# Band gaps for a set of crystals that contain magnesium

For 10 crystals that contain magnesium, the band gaps were calculated with GLLB-SC, using GPAW, and are given below. Before these calculations, all structures had been relaxed with PBEsol. The mean atomic mass was taken from the formula and was not calculated.

```
crystal          band gap (eV)  mean atomic mass (u)
MgHgSe2 (R3m)             0.99                 95.71
Mg3ZnF8 (Immm)            9.72                 24.19
MgTe (wurtzite)           4.57                 75.95
MgBeSe2 (P3m1)            4.60                 47.81
MgHgSe2 (P-4m2)           1.59                 95.71
MgHgTeSe (R3m)            1.02                107.87
Mg3CdF8 (Amm2)            8.63                 28.11
CaMg2N2 (P-3m1)           4.24                 23.34
MgCdSe2 (R3m)             2.66                 73.66
Mg3CdF8 (Cmmm)            8.75                 28.11
```

The band gap ranged from 0.99 eV for MgHgSe2 (R3m) to 9.72 eV for Mg3ZnF8. Crystals with a larger band gap mostly had a lower mean atomic mass.

The tendency did not hold for Mg3CdF8 (Amm2) and CaMg2N2. Mg3CdF8 (Amm2) had a band gap of 8.63 eV and a mean atomic mass of 28.11 u, while CaMg2N2 had 4.24 eV and 23.34 u, so the larger band gap came with the higher mean atomic mass. Averaged over the 3 crystals that contain fluorine, the band gap was 9.03 eV. For the rest it was 2.81 eV.